**Calculated band gaps for crystals that contain aluminium**

We calculated the band gaps of 11 crystals that contain aluminium with HSE06@PBE. The runs were done in GPAW. The table below collects the results. The geometries come from an earlier relaxation with PBE. The calculations do not produce the mean atomic mass. We obtain it from the formula of each crystal.

| crystal | structure | band gap (eV) | mean atomic mass (u) |
|---|---|---|---|
| Al3B2P5 | Imm2 | 1.299 | 26 |
| LaAlO3 | R-3c | 6.001 | 43 |
| InAlN2 | R3m | 1.771 | 42 |
| Al5GaSbP5 | Cm | 1.390 | 40 |
| Al3Ga3As5N | Pmm2 | 1.107 | 57 |
| LaAl2BO6 | R32 | 4.655 | 30 |
| YAl2GaO6 | R3 | 5.780 | 31 |
| AlGa3B2P6 | Pm | 1.590 | 37 |
| BaAlGaTe4 | I222 | 1.489 | 106 |
| Al6SbAs5 | P3m1 | 1.219 | 55 |
| Al2GaBP4 | Cm | 0.964 | 32 |

Among these crystals, the band gap is largest for LaAlO3 (6.001 eV). It is smallest for Al2GaBP4 (0.964 eV). The table gives no clear link between the band gap and the mean atomic mass. The mean band gap is 5.479 eV over the 3 crystals that contain oxygen. It is 1.354 eV over the remaining crystals.